Below are 10 crystals of space group P-43m. We calculated their band gap, Grüneisen parameter and Poisson's ratio with r2SCAN, using VASP 6.6.1.

| crystal | band gap (eV) | Grüneisen parameter at 300 K | Poisson's ratio |
|---|---|---|---|
| Mg3HgTe4 | 1.5 | 0.575 | 0.34 |
| Mg4Te3Se | 2.7 | 0.591 | 0.34 |
| Mg4TeSe3 | 2.7 | 0.606 | 0.34 |
| MgHg3Te4 | 0.3 | 0.640 | 0.34 |
| Si3GeC4 | 2.0 | 0.772 | 0.16 |
| SiGe3C4 | 2.0 | 0.828 | 0.18 |
| Ga3BN4 | 2.9 | 0.969 | 0.24 |
| GaB3N4 | 4.2 | 1.034 | 0.19 |
| Cu3AsSe4 | 0.0 | 1.134 | 0.35 |
| Cu3PSe4 | 0.0 | 1.290 | 0.34 |

- In this table, Grüneisen parameter and band gap show no clear relation.
- Mg3HgTe4 has the smallest Grüneisen parameter of all entries. Cu3PSe4 has the largest Grüneisen parameter.
- Group the crystals by whether they contain tellurium. The 4 that do have a mean Grüneisen parameter of 0.603. Those that do not have a mean of 1.004.